We run SIESTA with LDA on 8 point defects in crystals that contain silicon and report their calculated maximum gap near the Fermi level and maximum atomic spin moment in the table. The structures come from a prior relaxation with r2SCAN.

| crystal | crystal structure | defect | max. gap near the Fermi level (eV) | max. spin moment of an atom (μB) |
|---|---|---|---|---|
| SiO2 | P3_121 | B-doped, cell of 27 atoms | 5.747 | 0.258 |
| Y2Si2O7 | P2_1/m | Ba-doped, cell of 44 atoms | 4.677 | 0.370 |
| SiGe3O8 | C2 | In-doped, cell of 24 atoms | 3.220 | 0.418 |
| Li2SiO3 | Cmc2_1 | B-doped, cell of 36 atoms | 4.926 | 0.440 |
| Si3N4 | I-43d | Si vacancy, cell of 27 atoms | 3.216 | 0.550 |
| Sc2SiGeO7 | Cm | 7.14% N | 2.726 | 0.671 |
| SiGe5N8 | Pm | Ge vacancy (site 3 of 5), cell of 27 atoms | 1.793 | 0.821 |
| SiN2 | Pa-3 | W-doped, cell of 48 atoms | 2.564 | 1.377 |

- Crystals with a larger maximum gap near the Fermi level mostly have a smaller maximum atomic spin moment.
- B-doped Li2SiO3 and Ba-doped Y2Si2O7 run against this tendency: B-doped Li2SiO3 has the larger maximum gap near the Fermi level of the two (4.926 eV against 4.677 eV), yet its maximum atomic spin moment, 0.440 μB, is larger than that of Ba-doped Y2Si2O7, 0.370 μB.
- The mean maximum gap near the Fermi level reaches 4.259 eV among the 5 crystals that contain oxygen and 2.524 eV among the rest.
- At 5.747 eV, the maximum gap near the Fermi level of B-doped SiO2 exceeds that of every other crystal here, and at 1.793 eV, the maximum gap near the Fermi level of the Ge vacancy in SiGe5N8 falls below all the rest.